### Table of density of states near the Fermi level, net spin moment per atom and degree of spin polarisation near the Fermi level for a set of crystals of two elements

This table brings together the density of states near the Fermi level, net spin moment per atom and degree of spin polarisation near the Fermi level of 9 crystals of two elements. The numbers come from calculations with LAK in VASP. All calculations start from structures relaxed earlier with PBE.

\begin{tabular}{lrrrr}
\hline
crystal & structure & DOS within 0.2 eV of the Fermi level (states/eV per atom) & net moment per atom (μB) & degree of spin polarisation (\%) \\
\hline
Mn2Sb & P-62m & 0.4 & 2.29 & 4 \\
Mn2As & P-62m & 0.4 & 2.15 & 18 \\
NiPt & P3m1 & 0.6 & 0.64 & 46 \\
Fe5Ni3 & Cmmm & 0.6 & 2.07 & 57 \\
MnNi4 & I4/mmm & 0.8 & 1.34 & 64 \\
Ni7Pt & Fm-3m & 0.9 & 0.76 & 70 \\
Mn2P & P-62m & 0.7 & 1.74 & 71 \\
CaNi5 & P6/mmm & 0.9 & 0.44 & 72 \\
Ni3Pd & Cu3Au type & 1.1 & 0.73 & 75 \\
\hline
\end{tabular}

The largest net spin moment per atom belongs to Mn2Sb and the smallest net spin moment per atom to CaNi5, with 2.29 μB and 0.44 μB respectively. There is a general tendency for a larger net spin moment per atom to come with a lower density of states near the Fermi level, with some exceptions. Not every crystal fits, though. MnNi4 has a net spin moment per atom of 1.34 μB against 0.64 μB for NiPt, but its density of states near the Fermi level, at 0.8 states/eV per atom, is higher than the 0.6 states/eV per atom of NiPt. Moving down a group changes the net spin moment per atom in a steady upward way here: Mn2P 1.74 μB, Mn2As 2.15 μB, Mn2Sb 2.29 μB.